All values in the table below are results of calculations with PBEsol in GPAW. They give the mean nearest-neighbour distance and band gap of 7 sheets that contain tin.

```json
[
  {"crystal": "Zr2TiSnSe3S5", "mean nearest-neighbour distance (Å)": 2.505, "band gap (eV)": 0.00},
  {"crystal": "Ti2SnSe3S3", "mean nearest-neighbour distance (Å)": 2.487, "band gap (eV)": 0.00},
  {"crystal": "Ti3SnSe8", "mean nearest-neighbour distance (Å)": 2.564, "band gap (eV)": 0.00},
  {"crystal": "ZrSnTe2S2", "mean nearest-neighbour distance (Å)": 2.650, "band gap (eV)": 0.00},
  {"crystal": "MoSnSe4", "mean nearest-neighbour distance (Å)": 2.553, "band gap (eV)": 0.00},
  {"crystal": "SnPbAs2", "mean nearest-neighbour distance (Å)": 2.648, "band gap (eV)": 0.64},
  {"crystal": "SnI2", "mean nearest-neighbour distance (Å)": 3.163, "band gap (eV)": 1.94}
]
```

The mean nearest-neighbour distance ranges from 2.487 Å for Ti2SnSe3S3 to 3.163 Å for SnI2. A larger mean nearest-neighbour distance goes, as a rule, with a larger band gap. Of ZrSnTe2S2 and SnPbAs2, it is ZrSnTe2S2 that has the larger mean nearest-neighbour distance (2.650 Å, against 2.648 Å for SnPbAs2). Its band gap, however, is smaller: 0.00 eV against 0.64 eV.